# Results for boron interstitials in crystals that contain nitrogen: maximum shift of a host atom and defect formation energy

Calculations with PBEsol in Quantum ESPRESSO 7.5 give the maximum shift of a host atom and defect formation energy listed below for 14 boron interstitials in crystals that contain nitrogen.

```
crystal    crystal structure                            defect  max. shift of a host atom (Å)  defect formation energy (eV)
NbN                  WC type  B interstitial, cell of 37 atoms                          0.075                           4.2
TaNbN2                 P-6m2  B interstitial, cell of 37 atoms                          0.076                           5.0
V2N                    P-31m  B interstitial, cell of 28 atoms                          0.108                           1.2
Zr3N2                   R-3c  B interstitial, cell of 31 atoms                          0.124                          −0.5
VMo3N4                 P-3m1  B interstitial, cell of 33 atoms                          0.161                           4.2
WMo3N4                 P-6m2  B interstitial, cell of 33 atoms                          0.171                           4.8
LaBN2                    P-1  B interstitial, cell of 25 atoms                          0.284                           3.5
Nb2CN                  P-3m1  B interstitial, cell of 49 atoms                          0.399                           2.3
ZrN                NiAs type  B interstitial, cell of 37 atoms                          0.402                           4.6
ZrTi4N5                 R-3m  B interstitial, cell of 41 atoms                          0.449                           4.7
Zr2HfTiN4                R3m  B interstitial, cell of 33 atoms                          0.470                           4.3
Ti4NbN5                 C2/m  B interstitial, cell of 31 atoms                          0.476                           4.3
ZrTiN2                  R-3m  B interstitial, cell of 29 atoms                          0.506                           3.8
Al5BN6                    R3  B interstitial, cell of 49 atoms                          0.816                           4.8
```

There is no clear tendency linking the defect formation energy to the maximum shift of a host atom here. The maximum shift of a host atom is largest for the B interstitial in Al5BN6, at 0.816 Å, and smallest for the B interstitial in NbN, at 0.075 Å.